The following table gathers 8 films that contain selenium, together with their electron affinity and minimum direct gap as calculated at the PBE level in GPAW.

| crystal | crystal structure | film | electron affinity (eV) | minimum direct gap (eV) |
|---|---|---|---|---|
| Ga2Se3(010) | – | 12 Å, Se at the surface | 4.153 | 1.294 |
| ZnHgTeSe(11-20) | R3m | 8.8 Å | 4.222 | 1.079 |
| LiGaSe2(11-20) | R3m | 12.2 Å | 4.631 | 0.927 |
| TlBiSe2(11-20) | R-3m | 4.3 Å | 3.306 | 1.683 |
| BeCd2Se2S(010) | Imm2 | 18.4 Å | 4.168 | 1.243 |
| SnSe2(001) | Fd-3m | 11.1 Å | 5.398 | 0.261 |
| Cs3RbK2Au6Se6(010) | – | 11 Å, K at the surface | 2.592 | 1.508 |
| CdSe2(001) | Pa-3 | 10.1 Å | 4.337 | 0.889 |

Of all the crystals here, TlBiSe2(11-20) has the largest minimum direct gap (1.683 eV), while SnSe2(001) has the smallest (0.261 eV). If you plot the electron affinity against the minimum direct gap, most points follow a falling trend, so a larger minimum direct gap usually means a smaller electron affinity. Contrary to this tendency, LiGaSe2(11-20) has a larger minimum direct gap than CdSe2(001) (0.927 eV against 0.889 eV), while its electron affinity is larger (4.631 eV against 4.337 eV).